Crystals of 5 elements: volume per atom and density

For 13 crystals of 5 elements, the table reports the volume per atom and density. These are calculated values: CP2K was used with LDA throughout. Please keep in mind that the mean atomic mass follows from the formula alone and did not come out of the calculations.

```json
[
  {"crystal": "Mg2ZnAl2Si3N8 (Pm)", "volume per atom (Å³)": 10.30, "density (g/cm³)": 3.67, "mean atomic mass (u)": 22.8},
  {"crystal": "Al3GaInBN6 (Cm)", "volume per atom (Å³)": 10.32, "density (g/cm³)": 4.83, "mean atomic mass (u)": 30.0},
  {"crystal": "Sc2SbAsTe2Se4 (Pm)", "volume per atom (Å³)": 24.65, "density (g/cm³)": 5.78, "mean atomic mass (u)": 85.8},
  {"crystal": "Ga4In4BiSb3As4 (R3m)", "volume per atom (Å³)": 28.07, "density (g/cm³)": 5.96, "mean atomic mass (u)": 100.8},
  {"crystal": "Al10GaInP6N6 (P1)", "volume per atom (Å³)": 14.87, "density (g/cm³)": 3.37, "mean atomic mass (u)": 30.2},
  {"crystal": "Co3Ni3Sn4Te3S (Cm)", "volume per atom (Å³)": 18.19, "density (g/cm³)": 8.10, "mean atomic mass (u)": 88.8},
  {"crystal": "Ga4In4Bi3SbAs4 (R3m)", "volume per atom (Å³)": 28.71, "density (g/cm³)": 6.46, "mean atomic mass (u)": 111.7},
  {"crystal": "YAl2Ga2InN6 (Cm)", "volume per atom (Å³)": 12.48, "density (g/cm³)": 5.34, "mean atomic mass (u)": 40.1},
  {"crystal": "AlGa2Tl3Se3S3 (Cm)", "volume per atom (Å³)": 24.65, "density (g/cm³)": 6.25, "mean atomic mass (u)": 92.7},
  {"crystal": "AlGa2InBi2As2 (Pm)", "volume per atom (Å³)": 27.54, "density (g/cm³)": 6.40, "mean atomic mass (u)": 106.1},
  {"crystal": "YAlGa3In3N8 (Pm)", "volume per atom (Å³)": 13.29, "density (g/cm³)": 6.10, "mean atomic mass (u)": 48.8},
  {"crystal": "AlGaInBiSb4 (I-4)", "volume per atom (Å³)": 32.74, "density (g/cm³)": 5.75, "mean atomic mass (u)": 113.4},
  {"crystal": "Ga2CuAgTe2Se2 (C2)", "volume per atom (Å³)": 25.07, "density (g/cm³)": 6.00, "mean atomic mass (u)": 90.5}
]
```

The volume per atom ranges from 10.30 Å³ for Mg2ZnAl2Si3N8 to 32.74 Å³ for AlGaInBiSb4. Looking at the volume per atom and the mean atomic mass side by side, the two tend to rise together.

Sc2SbAsTe2Se4 and Co3Ni3Sn4Te3S go against this tendency. The volume per atom of Sc2SbAsTe2Se4 (24.65 Å³) is larger than that of Co3Ni3Sn4Te3S (18.19 Å³), yet its mean atomic mass (85.8 u) is lower than the mean atomic mass of Co3Ni3Sn4Te3S (88.8 u). Among the crystals, 5 contain nitrogen. Their mean volume per atom is 12.25 Å³, compared with 26.20 Å³ for the others.